We consider here 13 crystals that contain tantalum, whose maximum atomic spin moments were computed with rSCAN in VASP and are listed in the table that follows. The calculations start from structures that had been relaxed with PBEsol. The mean atomic mass requires no calculation, being determined by the composition.

| crystal | structure | mean atomic mass (u) | max. spin moment of an atom (μB) |
|---|---|---|---|
| TiTaO4 | Cmmm | 48.80 | 0.53 |
| TaCo | WC type | 119.94 | 1.20 |
| TiTaCo2 | P4/mmm | 86.67 | 1.37 |
| Ti2TaVO8 | Pmm2 | 37.97 | 1.45 |
| TaVO4 | Cmmm | 49.31 | 1.75 |
| Ta2NbVO8 | Cmmm | 52.81 | 2.22 |
| TaCrC2 | R-3m | 64.24 | 2.33 |
| TaCr2AlSe6 | R3 | 78.58 | 2.88 |
| TaMnFe4 | P6_3mc | 76.54 | 3.43 |
| TaFePb2O6 | Pmna | 74.72 | 4.02 |
| TaFePb2O6 | C2/m | 74.72 | 4.13 |
| TaFePb2O6 | Pmma | 74.72 | 4.14 |
| Li2Ta3MnO8 | R3m | 52.83 | 4.31 |

No evident connection between the mean atomic mass and the maximum atomic spin moment emerges from these values.

It should be borne in mind that such calculations say nothing about whether every one of these crystals can be synthesised. Some are purely hypothetical.